## Transverse speed of sound, longitudinal speed of sound and Young's modulus across crystals of space group C2/m

Using MACE 0.3.16 with MACE-MPA-0, we calculated the transverse speed of sound, longitudinal speed of sound and Young's modulus of 12 crystals of space group C2/m. The table summarises these values.

| crystal | transverse speed of sound (km/s) | longitudinal speed of sound (km/s) | Young's modulus (GPa) |
|---|---|---|---|
| In2Ag3BiO6 | 1.9 | 4.212 | 72.5 |
| Ni2Cu3 | 2.6 | 5.132 | 162.6 |
| Hf2CrN3 | 2.7 | 5.269 | 230.8 |
| Sr2RuSnO6 | 2.8 | 5.749 | 126.1 |
| Zn6GeO7 | 2.9 | 5.821 | 140.5 |
| NbAs2 | 3.2 | 5.705 | 192.3 |
| VW2Ge6 | 3.4 | 5.508 | 287.8 |
| Sr2HfSnO6 | 3.4 | 6.134 | 205.8 |
| Sr2ZrHfO6 | 3.6 | 6.477 | 212.4 |
| MoP2 | 3.9 | 6.947 | 225.9 |
| ZrSiSn2O8 | 4.1 | 7.430 | 253.8 |
| Ti3GeO8 | 4.8 | 8.636 | 271.2 |

Among these crystals, Ti3GeO8 has the highest longitudinal speed of sound, at 8.636 km/s, and In2Ag3BiO6 the lowest longitudinal speed of sound, at 4.212 km/s. Crystals with a higher transverse speed of sound mostly have a higher longitudinal speed of sound as well, although this is a tendency rather than a strict rule. An exception appears with VW2Ge6 and Zn6GeO7. The longitudinal speed of sound of VW2Ge6 is lower (5.508 km/s, against 5.821 km/s for Zn6GeO7), even though VW2Ge6 has the higher transverse speed of sound (3.4 km/s, against 2.9 km/s).

It is worth remembering that not all crystals considered here are known to be makeable. Calculations of this kind cannot settle that, and some exist only on paper.